# Calculated density of states near the Fermi level and mean nearest-neighbour distance for crystals of space group Cm

The density of states near the Fermi level and mean nearest-neighbour distance shown here for 14 crystals of space group Cm come from PBE calculations run in VASP 6.6.1.

| crystal | DOS within 0.2 eV of the Fermi level (states/eV per atom) | mean nearest-neighbour distance (Å) |
|---|---|---|
| Fe3NiB4 | 0.6 | 1.96 |
| Nb3Te5Se | 0.6 | 2.72 |
| TiTaSiGe | 0.5 | 2.59 |
| Ga2Ni3Sn2 | 0.5 | 2.51 |
| NbW2Mo2 | 0.5 | 2.74 |
| TiReSnTe6 | 0.5 | 2.77 |
| InAgSn | 0.4 | 3.10 |
| Zr3GeSn2 | 0.4 | 2.83 |
| Al2Ni3Sb2 | 0.4 | 2.50 |
| NiCu4Ag | 0.4 | 2.56 |
| MgZn2CuO4 | 0.4 | 1.98 |
| In4AuSb5 | 0.4 | 2.80 |
| Ru2MoSi4Ge2 | 0.4 | 2.49 |
| Cd2CuGeO4 | 0.3 | 2.00 |

Across the table, knowing the density of states near the Fermi level of a crystal says little about its mean nearest-neighbour distance. The largest mean nearest-neighbour distance in the table belongs to InAgSn (3.10 Å), the smallest to Fe3NiB4 (1.96 Å).